### Table of longitudinal speed of sound, Debye temperature, formation energy and Poisson's ratio for crystals with the rock-salt structure

For 18 crystals with the rock-salt structure, the longitudinal speed of sound, Debye temperature, formation energy and Poisson's ratio were calculated with r2SCAN, using VASP, and the results are collected in the following table.

```
crystal,longitudinal speed of sound (km/s),elastic Debye temperature (K),formation energy (eV/atom),Poisson's ratio
LiH,11.09,1228.09,-0.4921,0.069
GeC,7.19,657.59,1.2381,0.213
ZrN,8.08,669.62,-1.9897,0.253
GeTe,4.22,293.70,-0.0030,0.164
YSe,4.76,284.95,-2.0209,0.317
InC,5.46,401.96,1.3407,0.304
PaN,5.23,366.80,-1.8389,0.314
AgI,2.85,145.10,-0.3846,0.362
YS,5.91,387.68,-2.2821,0.288
AlAs,5.65,384.31,-0.2659,0.296
SnSe,4.00,253.07,-0.4118,0.252
TiAs,6.11,443.67,-0.9635,0.263
ScN,10.11,912.20,-2.2173,0.188
ThN,5.11,357.28,-1.7886,0.290
ScS,7.14,509.94,-2.1154,0.269
LiF,8.15,828.12,-3.2285,0.196
SrSe,4.36,271.80,-2.3767,0.227
LaTe,3.73,196.01,-1.8445,0.325
```

Knowing the longitudinal speed of sound of a crystal in this table does not allow a reliable estimate of its formation energy. InC shows the highest formation energy in the table (1.3407 eV/atom), while the lowest belongs to LiF (-3.2285 eV/atom). Although the longitudinal speed of sound is almost equal for GeC (7.19 km/s) and ScS (7.14 km/s), the formation energy differs markedly, at 1.2381 eV/atom against -2.1154 eV/atom.